Results for crystals with the Heusler structure: bulk modulus and lattice parameter a

Calculations with MACE-MPA-0 in MACE 0.3.16 provided the bulk modulus and lattice parameter a of the 16 crystals with the Heusler structure collected in the following table.

```
crystal  bulk modulus (GPa)   a (Å)
InFeCo2               170.2  5.9799
Ca2LiIn                25.2  7.7635
Mg2AgAu                66.1  6.6165
Ni2AuPb               117.9  6.3166
MnGaNi2               159.2  5.8188
AlOs2Mo               363.9  6.1035
Al2CuIr               189.3  5.9889
TaAlRu2               295.0  6.1815
Ni2AgSn               131.5  6.1777
HfVMn2                183.1  6.0285
MnRu2Sn               205.6  6.2503
MnInNi2               128.4  6.0771
LuMgZn2                61.9  6.7684
LiMg2Hg                39.3  6.7761
YZn2Cu                 74.7  6.5622
NaLi2Pb                28.7  7.0701
```

Among the crystals in the table, AlOs2Mo has the highest bulk modulus, at 363.9 GPa, and Ca2LiIn has the lowest bulk modulus, at 25.2 GPa. In general, the lattice parameter a tends to be smaller where the bulk modulus is higher. AlOs2Mo and MnGaNi2 do not follow the tendency. The bulk modulus is 363.9 GPa for AlOs2Mo and 159.2 GPa for MnGaNi2, so higher for AlOs2Mo, while the lattice parameter a of AlOs2Mo (6.1035 Å) is larger than that of MnGaNi2 (5.8188 Å). Taken as a group, the 3 crystals that contain aluminium reach a mean bulk modulus of 282.7 GPa. The mean for the rest of the table is 107.1 GPa.